# Crystals of space group P3m1 and their bulk modulus and elastic constant C13

For 18 crystals of space group P3m1, we calculated the bulk modulus and elastic constant C13 with PET-OMat-S, running UPET. Here is what came out. The mean atomic mass in the table follows from the formula alone, so no calculation was needed for it.

| crystal | mean atomic mass (u) | bulk modulus (GPa) | C13 (GPa) |
|---|---|---|---|
| AlGa5SbAs5 | 72.7 | 56.25 | 25 |
| KNaSi7 | 28.7 | 34.21 | 27 |
| Cd2Hg2TeS3 | 106.2 | 44.49 | 31 |
| Ge2SnPb3C2 | 113.7 | 48.80 | 32 |
| AlGeP | 43.5 | 72.27 | 32 |
| MgZn2SeS2 | 49.7 | 58.68 | 35 |
| ZnCd5Se3S3 | 80.0 | 49.63 | 35 |
| Mg2Cd4SeS5 | 61.5 | 51.84 | 37 |
| Al2In4Sb3N3 | 76.7 | 54.56 | 58 |
| Si3SnC4 | 31.4 | 174.58 | 58 |
| FeCo3Ni2 | 58.3 | 144.91 | 60 |
| Co5CuPt2 | 93.5 | 187.56 | 105 |
| Al6CoIr3 | 79.7 | 157.95 | 106 |
| CoCu4O5 | 39.3 | 131.09 | 108 |
| Ti2VSiC4 | 27.9 | 174.74 | 134 |
| Zr2VCN2 | 45.6 | 241.00 | 151 |
| Ta3Mo3Si2C4 | 77.9 | 247.08 | 192 |
| Zr3CrMo4N8 | 51.3 | 263.27 | 215 |

As a rough rule here, the higher the bulk modulus, the higher the elastic constant C13. AlGa5SbAs5 and Ge2SnPb3C2 go against this. The bulk modulus of AlGa5SbAs5 is higher (56.25 GPa versus 48.80 GPa), but its elastic constant C13, 25 GPa, is lower than the 32 GPa of Ge2SnPb3C2. The same happens with AlGeP and Mg2Cd4SeS5. At 72.27 GPa, AlGeP has the higher bulk modulus (51.84 GPa for Mg2Cd4SeS5), and still its elastic constant C13 of 32 GPa is lower than the 37 GPa found for Mg2Cd4SeS5.

Not every crystal in this list is known to be makeable, and calculations like these cannot tell us. Some exist only on paper.